Table of computed band gaps for crystals that contain selenium

We compute the band gaps of 9 crystals that contain selenium with PBE0@PBE, using GPAW 26.7.0, and collect the results in the table below. Before computing these values, we optimize the structures with r2SCAN. We derive the mean atomic mass from each formula, independently of the calculations.

\begin{tabular}{lrrr}
\hline
crystal & structure & mean atomic mass (u) & band gap (eV) \\
\hline
GeSn3Se2S6 & P1 & 65 & 3.49 \\
YSeF & R-3m & 62 & 4.52 \\
Lu2Se3 & Immm & 117 & 2.74 \\
Zn2CdSe3 & P3m1 & 80 & 2.41 \\
Zn4Se3S & P3m1 & 66 & 3.19 \\
Ag3AsSe3 & R3c & 91 & 2.11 \\
CaMgSe2 & P4/mmm & 56 & 2.82 \\
Cd4HgSe5 & P6\_3mc & 105 & 1.58 \\
Rb2CdSe2O6 & R-3m & 49 & 6.11 \\
\hline
\end{tabular}

The band gap ranges from 1.58 eV for Cd4HgSe5 to 6.11 eV for Rb2CdSe2O6. A larger band gap mostly goes with a lower mean atomic mass in this set. One exception is GeSn3Se2S6: its band gap is larger than that of CaMgSe2 (3.49 eV against 2.82 eV), yet its mean atomic mass is higher (65 u against 56 u).